Calculated distance to the site's neighbours, maximum gap near the Fermi level and substitution energy of point defects in crystals that contain aluminium

Here we have calculated the distance to the site's neighbours, maximum gap near the Fermi level and substitution energy for 14 point defects in crystals that contain aluminium, using PBEsol as the method and VASP as the program, and collected the results in a table.

\begin{tabular}{lrrrrr}
\hline
crystal & crystal structure & defect & mean distance to neighbours (Å) & max. gap near the Fermi level (eV) & substitution energy (eV) \\
\hline
AlP & zinc blende & Si-doped, cell of 32 atoms & 2.2804 & 1.409 & 1.568 \\
AlGa2As3 & P3m1 & Ge-doped, cell of 24 atoms & 2.4402 & 0.500 & 1.525 \\
GaAlSb2 & Pm & In-doped, cell of 24 atoms & 2.7769 & 0.385 & 0.172 \\
GaAlN2 & R3m & Pb-doped, cell of 28 atoms & 2.2575 & 1.520 & 5.925 \\
Al2GaN3 & P3m1 & Sc-doped, cell of 48 atoms & 2.0340 & 3.066 & 0.144 \\
Al4GaInAs6 & C222 & S-doped, cell of 24 atoms & 2.4617 & 0.826 & 0.089 \\
Al5Ga3P8 & P3m1 & S-doped, cell of 32 atoms & 2.4289 & 1.156 & 0.205 \\
AlGaO3 & C2/m & Cd-doped, cell of 30 atoms & 2.2167 & 2.732 & 7.273 \\
Al2GaInN4 & Pm & Mg-doped, cell of 32 atoms & 2.0423 & 1.758 & 1.167 \\
Al2CdS4 & I-4 & Si-doped, cell of 35 atoms & 2.1831 & 2.558 & 2.824 \\
YScAl2N4 & R-3m & O-doped, cell of 32 atoms & 2.2628 & 0.505 & -2.718 \\
AlAgO2 & P6\_3/mmc & F-doped, cell of 32 atoms & 2.0904 & 1.095 & 0.757 \\
AlGa2P3 & P6\_3mc & Se-doped, cell of 36 atoms & 2.5172 & 1.201 & 0.592 \\
Li2AlGaO4 & C2/m & Zn-doped, cell of 32 atoms & 2.0369 & 4.380 & 2.981 \\
\hline
\end{tabular}

Of all the crystals listed, Zn-doped Li2AlGaO4 has the largest maximum gap near the Fermi level (4.380 eV) and In-doped GaAlSb2 the smallest (0.385 eV). The distance to the site's neighbours and the maximum gap near the Fermi level generally move in opposite directions here: where the distance to the site's neighbours is larger, the maximum gap near the Fermi level is usually smaller. Not every pair follows the trend, however. Se-doped AlGa2P3 has a larger distance to the site's neighbours than O-doped YScAl2N4, with 2.5172 Å compared with 2.2628 Å, but its maximum gap near the Fermi level of 1.201 eV is larger than the 0.505 eV of O-doped YScAl2N4.

We treat every defect as neutral, and the energies assume that atoms are exchanged with the pure elements.